The table lists the band gap, electron affinity, ionisation energy and surface energy of 12 films that contain selenium. All values were calculated with PBEsol in VASP.

| crystal | crystal structure | film | band gap (eV) | electron affinity (eV) | ionisation energy (eV) | surface energy (J/m²) |
|---|---|---|---|---|---|---|
| Cd3Hg3TeSe2S3(10-10) | P31m | 12.8 Å | 0.74 | 4.8 | 5.53 | 0.2 |
| HgSe(110) | zinc blende | 8.8 Å | 0.54 | 4.8 | 5.29 | 0.2 |
| MnHgSeS(11-20) | P3m1 | 8.3 Å | 0.25 | 4.6 | 4.89 | 0.3 |
| Ga2Se3(0001) | P6_122 | 9.6 Å | 1.17 | 4.6 | 5.80 | 0.1 |
| NbSeBr(001) | F-43m | 10.3 Å | 0.19 | 4.4 | 4.60 | 0.2 |
| ZnCd3Se4(11-20) | P3m1 | 8.4 Å | 1.66 | 4.2 | 5.85 | 0.3 |
| MgCdSeS(11-20) | P3m1 | 10.4 Å | 1.99 | 4.0 | 5.96 | 0.4 |
| Mg2ZnHgSe4(010) | Cm | 6.3 Å | 1.98 | 3.9 | 5.88 | 0.4 |
| Pb5Te2Se3(100) | C2/m | 6.4 Å | 0.80 | 3.9 | 4.69 | 0.5 |
| MgCd2Te2Se(010) | Cm | 9.0 Å | 1.78 | 3.9 | 5.66 | 0.3 |
| MgZnSeS(11-20) | P3m1 | 8.0 Å | 2.59 | 3.5 | 6.13 | 0.4 |
| KSeCN(010) | Pbcm | 13.4 Å | 3.62 | 2.0 | 5.59 | 0.2 |

The largest value of the band gap is 3.62 eV, for KSeCN(010). The smallest is 0.19 eV, for NbSeBr(001). Crystals with a higher ionisation energy mostly have a larger band gap.

Compare ZnCd3Se4(11-20) and KSeCN(010). ZnCd3Se4(11-20) has a higher ionisation energy, 5.85 eV against 5.59 eV. Yet its band gap is smaller, 1.66 eV against 3.62 eV. The ionisation energy of Cd3Hg3TeSe2S3(10-10) is 5.53 eV, that of KSeCN(010) is 5.59 eV. These are almost equal. The band gap, however, is 0.74 eV for Cd3Hg3TeSe2S3(10-10) and 3.62 eV for KSeCN(010). The mean band gap is 2.08 eV for the crystals that contain magnesium. There are 4 of them. The mean for all other crystals is 1.12 eV.